I calculated the density and volume per atom of 8 elemental crystals with AM05, using ABINIT, and the values are collected below.

\begin{tabular}{lrr}
\hline
crystal & density (g/cm³) & volume per atom (Å³) \\
\hline
Mg (P6\_3/mmc) & 1.79 & 22.5 \\
Au (hcp) & 19.24 & 17.0 \\
Ti (hcp) & 4.74 & 16.8 \\
Sb (R-3m) & 6.69 & 30.2 \\
Nb (bcc) & 8.80 & 17.5 \\
Ge (Cmcm) & 6.61 & 18.3 \\
Pb (hcp) & 11.49 & 29.9 \\
Sb (hcp) & 7.83 & 25.8 \\
\hline
\end{tabular}

The volume per atom ranges from 16.8 Å³ for Ti to 30.2 Å³ for Sb (R-3m). I find no clear link between the volume per atom and the density in this set. I obtain the density by dividing the mean atomic mass (in u) by the volume per atom (in Å³) and multiplying by 1.6605, which gives g/cm³. For Au the volume per atom is 17.0 Å³ and the density 19.24 g/cm³. For Ti the volume per atom is similar at 16.8 Å³, but the density is clearly different at 4.74 g/cm³.